With PBEsol+DMFT in w2dynamics 1.1.5 on the bands of Quantum ESPRESSO 7.5, the quasiparticle mass enhancement and Sommerfeld coefficient were calculated for 17 crystals that contain cobalt. The table collects the results. The geometries come from an earlier relaxation with r2SCAN. DMFT describes the paramagnet at 600 K.

| crystal | structure | mass enhancement | Sommerfeld coefficient γ (mJ/(K²·mol of atoms)) |
|---|---|---|---|
| TiCoSiGe | Pmn2_1 | 1.24 | 1.528 |
| CoSiGe | half-Heusler | 1.14 | 1.158 |
| Ga2Co3Sn2 | Immm | 1.53 | 3.144 |
| HfCo | CsCl type | 1.75 | 4.407 |
| Co4CuPt3O8 | R-3m | 1.02 | 0.249 |
| Co2B | I4/mcm | 1.77 | 10.671 |
| CoCuSn4 | P4/mmm | 1.22 | 1.246 |
| Al5CoRu4 | P4/mmm | 1.23 | 2.012 |
| V3GaCo4 | I4/mmm | 2.04 | 10.231 |
| TiNbCo4 | P4_122 | 1.46 | 6.443 |
| CoPtSiGe | Pmn2_1 | 1.22 | 0.560 |
| CoMo | CsCl type | 2.41 | 13.951 |
| Al2Co | antifluorite | 1.26 | 1.873 |
| AlCo5Si4 | P4/mmm | 1.49 | 3.894 |
| ZrCo | CsCl type | 1.83 | 4.939 |
| TiAl5Co | P4/mmm | 1.15 | 1.023 |
| ScCo | CsCl type | 1.45 | 1.565 |

Across the table, a larger quasiparticle mass enhancement is mostly found in crystals whose Sommerfeld coefficient is larger. Not every pair follows this. CoSiGe has a larger Sommerfeld coefficient than CoPtSiGe, 1.158 mJ/(K²·mol of atoms) against 0.560 mJ/(K²·mol of atoms), yet its quasiparticle mass enhancement is smaller: 1.14 against 1.22. A mean quasiparticle mass enhancement of 1.20 is found for the 3 crystals that contain germanium, and one of 1.54 for all others.